### A table of work function and net spin moment per atom for films with (0001) faces

The 18 films with (0001) faces in the following table are characterised by their work function and net spin moment per atom, each value being the result of a calculation with PBE in GPAW.

```
crystal,crystal structure,film,work function (eV),net moment per atom (μB)
Co2Ir(0001),–,"12 Å, Ir at the surface",5.394,1.20
Co3Ir2(0001),–,"10 Å, Ir at the surface",5.387,1.14
Ni(0001),hcp,10.2 Å,5.094,0.64
Co3Ir(0001),P6_3/mmc,8.2 Å,5.093,1.44
Co3W(0001),P6_3/mmc,8.2 Å,5.084,0.33
FeCo2(0001),P-3m1,12.3 Å,5.000,1.96
Co(0001),hcp,14.1 Å,4.981,1.68
Co2Cu(0001),–,"12 Å, Cu at the surface",4.881,1.08
CoCu2(0001),P-3m1,12.7 Å,4.860,0.53
Co2Ag(0001),–,"7 Å, Co at the surface",4.830,1.24
GaRu3(0001),P6_3/mmc,4.4 Å,4.793,0.00
Mn3Ge(0001),P6_3/mmc,4.2 Å,4.612,1.72
MnZn3(0001),P6_3/mmc,6.5 Å,4.370,0.95
MgCoCu(0001),–,"13 Å, Mg at the surface",4.214,0.49
VSi2(0001),P6_422,8.5 Å,4.123,0.24
Ti2Co(0001),–,"14 Å, Co at the surface",4.114,0.39
Fe2Ni(0001),P-3m1,12.3 Å,4.011,2.05
Fe4CoNi2(0001),R-3m,17.2 Å,3.917,2.02
```

Of the crystals listed, Fe2Ni(0001) has the largest net spin moment per atom, 2.05 μB, and GaRu3(0001) the smallest, at 0.00 μB. No clear connection between the net spin moment per atom and the work function can be made out in this table. The 3 crystals that contain iron have a mean net spin moment per atom of 2.01 μB, whereas the others average 0.87 μB.